### Films with (0001) faces: mean nearest-neighbour distance and surface energy

This table covers 8 films with (0001) faces. Its columns give the mean nearest-neighbour distance and surface energy. The numbers come from PET-OMat-S calculations run in UPET.

| crystal | crystal structure | film | mean nearest-neighbour distance (Å) | surface energy (J/m²) |
|---|---|---|---|---|
| Sr3AlN3(0001) | P6_3/m | 8.0 Å | 2.1737 | 0.5 |
| Y2O3(0001) | R-3c | 12.5 Å | 2.1907 | 1.3 |
| Ni(0001) | hcp | 10.2 Å | 2.4631 | 2.0 |
| FeCo2(0001) | CdI2 type | 18.5 Å | 2.4792 | 2.1 |
| Cu(0001) | hcp | 10.3 Å | 2.5514 | 1.4 |
| Ti(0001) | hcp | 4.6 Å | 2.6929 | 1.6 |
| Pt2Rh(0001) | CdI2 type | 20.4 Å | 2.7357 | 1.3 |
| Mg2PtSn(0001) | P6_3/mmc | 12.6 Å | 2.7404 | 0.8 |

Let us start with the mean nearest-neighbour distance. Mg2PtSn(0001) has the largest mean nearest-neighbour distance in the table, at 2.7404 Å. Sr3AlN3(0001) has the smallest, at 2.1737 Å. The surface energy and the mean nearest-neighbour distance do not follow each other in any clear way. Knowing one does not tell you the other in this table.